The following table gives net spin moment per atom and volume per atom for 15 crystals that contain iron, as calculated by VASP at the PBE level. The mean atomic mass is not a calculated result. It follows from the chemical formula. PBE usually gives volumes slightly larger than measured, and therefore densities slightly too low.

| crystal | structure | net moment per atom (μB) | volume per atom (Å³) | mean atomic mass (u) |
|---|---|---|---|---|
| MnFeNiPt | P4mm | 1.929 | 13.38 | 91.1 |
| BaFe9Sn4 | I4/mcm | 1.438 | 16.77 | 79.6 |
| Lu12Ga2FeNi2 | I4/mmm | 0.000 | 23.68 | 141.9 |
| MnFePd | I4mm | 0.000 | 13.02 | 72.4 |
| Fe3NiAsP | Pmc2_1 | 0.639 | 11.84 | 55.4 |
| FeCoSb4 | Fdd2 | 0.165 | 20.39 | 100.3 |
| Fe3RhN | Pm-3m | 1.752 | 11.33 | 56.9 |
| Fe2Cu3Pt2 | I4/mmm | 0.871 | 13.16 | 98.9 |
| V3AlFe12 | P-6m2 | 1.083 | 11.58 | 53.1 |
| TiFeBi2O6 | Amm2 | 0.400 | 15.65 | 61.8 |
| La4Fe7Si6 | Im-3m | 0.238 | 17.43 | 65.6 |
| HfFe2PbO6 | R3 | 0.000 | 12.27 | 59.3 |
| Sr3FeTeO7 | I4mm | 0.376 | 14.55 | 46.5 |
| CdFe6Sb4 | P-6m2 | 1.207 | 17.87 | 85.0 |
| MnFeTe2 | P-3m1 | 1.248 | 19.87 | 91.5 |

In most cases, the higher the mean atomic mass, the larger the volume per atom. One exception: mean atomic mass is 98.9 u for Fe2Cu3Pt2 and 65.6 u for La4Fe7Si6, while volume per atom is 13.16 Å³ for Fe2Cu3Pt2 and 17.43 Å³ for La4Fe7Si6, so the volume per atom of Fe2Cu3Pt2 is smaller despite its higher mean atomic mass. FeCoSb4 and Fe2Cu3Pt2 have nearly the same mean atomic mass (100.3 u and 98.9 u) but clearly different volume per atom (20.39 Å³ and 13.16 Å³).